# Calculated volume per atom and density for a set of crystals that contain tellurium

Below are 16 crystals that contain tellurium with their volume per atom and density. The values were calculated with rVV10, using VASP. The mean atomic mass column comes from the formula, not from the calculations.

| crystal | volume per atom (Å³) | density (g/cm³) | mean atomic mass (u) |
|---|---|---|---|
| W2Te3Se (P-6m2) | 25.40 | 9.0 | 138 |
| GeSb2Te4 (R-3m) | 32.74 | 6.0 | 118 |
| WSnTe4 (P3m1) | 30.51 | 7.4 | 135 |
| Pt2TeSeS2 (P3m1) | 21.91 | 8.3 | 110 |
| GeSnTe2 (Pmc2_1) | 32.07 | 5.8 | 112 |
| Ga2GeTe4 (R-3m) | 28.72 | 6.0 | 103 |
| Mo2TeS3 (P3m1) | 20.30 | 5.7 | 69 |
| CrTe2 (CdI2 type) | 26.80 | 6.3 | 102 |
| GeSnTe2 (P4/mmm) | 31.38 | 5.9 | 112 |
| Ga4GeTe7 (P-3m1) | 28.47 | 6.1 | 104 |
| TiTeS (Cm) | 24.41 | 4.7 | 69 |
| Ge2Te (P2_1/m) | 29.32 | 5.2 | 91 |
| ZrSn3Te8 (P-3m1) | 33.01 | 6.2 | 122 |
| ZrWTe2Se2 (P3m1) | 26.38 | 7.2 | 115 |
| Ga4TeSeS2 (P3m1) | 25.46 | 4.5 | 69 |
| TiFeTe4 (P2/m) | 26.53 | 6.4 | 102 |

As a tendency, a higher density goes with a higher mean atomic mass. Not every pair follows the tendency. Pt2TeSeS2 has a higher density than ZrSn3Te8 (8.3 g/cm³ against 6.2 g/cm³), yet its mean atomic mass of 110 u is lower than the 122 u of ZrSn3Te8. The heavier atoms of ZrSn3Te8 are outweighed by the room they take up: 33.01 Å³ per atom, against 21.91 Å³ for Pt2TeSeS2. Because density is mean atomic mass divided by volume per atom, ZrSn3Te8 ends up the less dense crystal. Split the table by whether the crystals contain tungsten: the 3 that do average 7.9 g/cm³ in density, the others 5.9 g/cm³. The density ranges from 4.5 g/cm³ for Ga4TeSeS2 to 9.0 g/cm³ for W2Te3Se. Close in density (5.8 g/cm³ for GeSnTe2 (Pmc2_1), 5.7 g/cm³ for Mo2TeS3), the two differ clearly in mean atomic mass: 112 u and 69 u.